I calculated formation energy and lattice parameter a for 13 crystals of space group Pmmm that contain nitrogen with r2SCAN, using the unnamed code. The results are collected in the table below.

| crystal | formation energy (eV/atom) | a (Å) |
|---|---|---|
| Hf3VN4 | -1.75 | 3.18 |
| Li5MoAsPN | -0.53 | 3.95 |
| Hf2Pb2N3F3 | -1.74 | 4.07 |
| HfTi3N4 | -1.91 | 3.06 |
| Ti4CN3 | -1.75 | 3.01 |
| Zr2Pb2N3F3 | -1.71 | 4.10 |
| Sc3InN4 | -1.60 | 3.22 |
| Hf3NbN4 | -1.71 | 3.18 |
| Al3InN4 | -0.89 | 2.96 |
| Sn2Pb2N3F3 | -0.69 | 3.95 |
| ScAl2InN4 | -1.00 | 3.09 |
| Sc2AlInN4 | -1.32 | 3.11 |
| Ti3MoN4 | -1.52 | 2.99 |

I find the largest lattice parameter a for Zr2Pb2N3F3 (4.10 Å) and the smallest for Al3InN4 (2.96 Å). No clear connection between the formation energy and the lattice parameter a shows up in these results.

Although the formation energy of Hf2Pb2N3F3 (-1.74 eV/atom) is close to that of Hf3NbN4 (-1.71 eV/atom), their lattice parameters a differ clearly, at 4.07 Å and 3.18 Å. For the 3 crystals that contain lead, the lattice parameter a averages 4.04 Å. For all other crystals in the table it averages 3.17 Å. Calculations of this kind say nothing about whether each of these crystals can be made, and some exist only on paper.